The table lists substitution energy and density of states near the Fermi level for 14 indium-doped crystals that contain sulfur. All values were calculated with PBE+D3(BJ) in GPAW 26.7.0.

```
crystal	crystal structure	defect	substitution energy (eV)	DOS within 0.4 eV of the Fermi level (states/eV per atom)
ZrWS4	P-6m2	In-doped, cell of 24 atoms	3.90	0.179
TaWS4	P-6m2	In-doped, cell of 24 atoms	4.21	0.236
TaWSe2S2	P-6m2	In-doped, cell of 24 atoms	3.95	0.276
VWTe2S2	P-6m2	In-doped, cell of 24 atoms	1.72	0.281
NbWSe2S2	P3m1	In-doped, cell of 24 atoms	3.81	0.285
NbW2MoS8	P3m1	In-doped, cell of 36 atoms	4.61	0.286
TaW3Se4S4	P3m1	In-doped, cell of 36 atoms	4.09	0.330
NbMoSe2S2	P-6m2	In-doped, cell of 24 atoms	4.06	0.339
Hf3ReS8	P-6m2	In-doped, cell of 36 atoms	3.89	0.372
ZrNbMo2S8	P3m1	In-doped, cell of 36 atoms	3.90	0.410
NbSnS4	P-3m1	In-doped, cell of 24 atoms	0.49	0.446
TaMoS4	P-6m2	In-doped, cell of 24 atoms	4.80	0.588
TaNbSe3S	P3m1	In-doped, cell of 24 atoms	3.16	0.588
TaMoSe2S2	P-6m2	In-doped, cell of 24 atoms	4.09	0.596
```

At 0.596 states/eV per atom, the density of states near the Fermi level of In-doped TaMoSe2S2 is the highest here. The density of states near the Fermi level of In-doped ZrWS4, 0.179 states/eV per atom, is the lowest. Knowing the substitution energy of a crystal here says little about its density of states near the Fermi level. Of these crystals, 7 contain tungsten. Their mean density of states near the Fermi level is 0.268 states/eV per atom, against 0.477 states/eV per atom for the others.

Each defect is neutral. Its energy assumes atoms are exchanged with the pure elements.